Band gap and formation energy of crystals that contain nitrogen

For 15 crystals that contain nitrogen, the band gap and formation energy were calculated with PBE, using CP2K 2026.2. The results are gathered in the table below.

| crystal | structure | band gap (eV) | formation energy (eV/atom) |
|---|---|---|---|
| In2PN | R3m | 0.00 | 0.0860 |
| AlIn2As2N | Cm | 0.00 | -0.2431 |
| InAlN2 | C2/m | 1.18 | -0.2569 |
| LiZnN | half-Heusler | 0.50 | -0.2852 |
| AlGaIn2N4 | I-42m | 0.69 | -0.3382 |
| Al3RhN | Pm-3m | 0.00 | -0.4831 |
| TaWMo2CN3 | P3m1 | 0.00 | -0.5019 |
| Sc3In2N5 | Immm | 1.13 | -1.0344 |
| Y3ScAl6In2N12 | P31m | 1.85 | -1.0520 |
| Lu2InN3 | P-3m1 | 1.24 | -1.1333 |
| Al3BN4 | P3m1 | 4.35 | -1.1538 |
| YAl3N4 | P3m1 | 2.28 | -1.2592 |
| Zr3N2 | R3m | 0.00 | -1.3718 |
| ZrHf2Nb2N5 | Immm | 0.00 | -1.4961 |
| HfTi4N5 | Immm | 0.00 | -1.7503 |

Lu2InN3 and Al3BN4 have nearly the same formation energy (-1.1333 eV/atom and -1.1538 eV/atom), but clearly different band gaps: 1.24 eV and 4.35 eV. If we compare the formation energy with the band gap, no clear pattern appears in this set of crystals. The mean band gap is 1.48 eV for the 7 crystals that contain aluminium, and 0.36 eV for those that do not.